Films with (100) faces that contain tin: density of states near the Fermi level, work function and mean nearest-neighbour distance

We have now calculated the density of states near the Fermi level, work function and mean nearest-neighbour distance for 16 films with (100) faces that contain tin, using PBEsol in the unnamed code, and the results are collected in the table.

| crystal | crystal structure | film | DOS within 0.2 eV of the Fermi level (states/eV per atom) | work function (eV) | mean nearest-neighbour distance (Å) |
|---|---|---|---|---|---|
| Na2LaSn(100) | – | 10 Å, La at the surface | 0.950 | 2.87 | 3.20 |
| In3Tl2Sn5Bi5(100) | – | 9 Å, Tl at the surface | 0.547 | 3.96 | 3.24 |
| Sn4Pb(100) | I-4m2 | 7.0 Å | 0.406 | 4.10 | 2.95 |
| In3Hg2Sn5Bi5(100) | – | 9 Å, Hg at the surface | 0.460 | 4.10 | 3.11 |
| PdPtSn8(100) | C222 | 6.4 Å | 0.326 | 4.14 | 2.74 |
| TaGe4Sn3(100) | – | 11 Å, Ta at the surface | 0.485 | 4.19 | 2.60 |
| AuSn2Sb2(100) | Aea2 | 9.9 Å | 0.348 | 4.24 | 2.74 |
| Co3Ru3Si3Ge2Sn(100) | – | 14 Å, Sn at the surface | 0.567 | 4.25 | 2.34 |
| SiGe4Sn3(100) | – | 11 Å, Si at the surface | 0.433 | 4.25 | 2.65 |
| Hf2Ge3Sn(100) | – | 8 Å, Sn at the surface | 0.622 | 4.46 | 2.71 |
| AuSn2(100) | Pbca | 3.5 Å | 0.462 | 4.47 | 2.68 |
| NiAg2Sn(100) | P4/nmm | 6.2 Å | 0.526 | 4.54 | 2.64 |
| Ni3Sn2(100) | Pnma | 14.1 Å | 0.706 | 4.55 | 2.51 |
| CuAu5Sn6(100) | C2/m | 19.8 Å | 0.399 | 4.65 | 2.73 |
| AlCu4Ag2Sn(100) | – | 9 Å, Al at the surface | 0.375 | 4.70 | 2.60 |
| Si2Ge2SnPbN8(100) | – | 14 Å, Pb at the surface | 0.441 | 5.31 | 1.82 |

Where the work function is larger, the mean nearest-neighbour distance is usually smaller. A case that breaks the pattern is CuAu5Sn6(100) next to TaGe4Sn3(100). Its work function is larger, 4.65 eV compared with 4.19 eV, and still its mean nearest-neighbour distance is larger, 2.73 Å compared with 2.60 Å. At the top end of the work function column is Si2Ge2SnPbN8(100) (5.31 eV), and at the bottom end is Na2LaSn(100) (2.87 eV).